The table below holds the mean nearest-neighbour distance, density and formation energy for 13 crystals of space group Pmmm. All values are computed with PBEsol in GPAW.

\begin{tabular}{lrrr}
\hline
crystal & mean nearest-neighbour distance (Å) & density (g/cm³) & formation energy (eV/atom) \\
\hline
TaSbO5 & 1.935 & 6.61 & -2.042 \\
TiTaNb2O8 & 1.998 & 6.59 & -2.751 \\
LiInS2 & 2.526 & 3.19 & -0.612 \\
Hf2SiGeTe8 & 2.767 & 6.79 & -0.199 \\
TiNbV2Si4 & 2.498 & 5.35 & -0.433 \\
Ti2SiSn & 2.736 & 6.06 & -0.375 \\
Al4CoNi2Rh & 2.484 & 6.65 & -0.730 \\
MnCoNiPt & 2.547 & 12.80 & -0.113 \\
SiGePb2O8 & 1.939 & 7.75 & -1.315 \\
HfSiSn2O8 & 1.959 & 7.01 & -2.288 \\
Nb2RuWO8 & 1.983 & 7.41 & -2.100 \\
Fe2Ni2PdPt3 & 2.630 & 14.49 & -0.153 \\
ZrTiV2Si4 & 2.527 & 5.15 & -0.451 \\
\hline
\end{tabular}

I could not find a clear link between the density and the formation energy in these data. TaSbO5 and Al4CoNi2Rh show how far apart the formation energy can be at nearly equal density: 6.61 g/cm³ and 6.65 g/cm³ for the density, -2.042 eV/atom and -0.730 eV/atom for the formation energy. I find the highest density for Fe2Ni2PdPt3 (14.49 g/cm³) and the lowest density for LiInS2 (3.19 g/cm³). Of the crystals in the table, 3 contain nickel. Their mean density is 11.31 g/cm³, while the others average 6.19 g/cm³.